## Crystals of space group P-4m2: band gap, density and mean nearest-neighbour distance

The table below lists the band gap, density and mean nearest-neighbour distance of 18 crystals of space group P-4m2, all calculated at the LDA level with Quantum ESPRESSO.

```
crystal     band gap (eV)  density (g/cm³)  mean nearest-neighbour distance (Å)
Ga2AsP              1.059              4.9                               2.3661
CdPbS2              0.929              5.6                               2.5839
ZnCd3Te4            0.691              6.0                               2.7152
In2BiSb             0.000              6.6                               2.8203
InBP2               0.000              4.5                               2.1494
Li2Zn2AsP           0.760              4.5                               2.4517
B2AsP               0.733              4.3                               1.9932
Cd3HgTe4            0.188              6.6                               2.7785
Li2NbSe2            0.000              4.5                               2.5149
MgCdSe2             1.371              4.7                               2.5580
Al2AsP              1.083              3.1                               2.3823
In2SbAs             0.000              5.8                               2.6863
ZrTiSe4             0.000              5.9                               2.5924
B2AsN               0.000              5.0                               1.7602
AlBP2               0.481              2.7                               2.0964
Li2Al2SiGe          0.000              2.8                               2.5319
HgCdTe2             0.000              7.1                               2.7828
Mg2AgAuSb2          0.000              7.6                               2.7451
```

In most cases, the crystal with the higher density of a given pair is also the one with the larger mean nearest-neighbour distance. Compare B2AsN with Li2Al2SiGe: the density is higher for B2AsN (5.0 g/cm³, against 2.8 g/cm³), whereas the mean nearest-neighbour distance is smaller (1.7602 Å, against 2.5319 Å). Down the group, the mean nearest-neighbour distance follows no single direction: B2AsP 1.9932 Å, Al2AsP 2.3823 Å, Ga2AsP 2.3661 Å.

LDA usually gives volumes slightly smaller than measured, and hence densities slightly too high. Calculations of this kind do not reveal whether all of these crystals can actually be made, and some of them exist only on paper.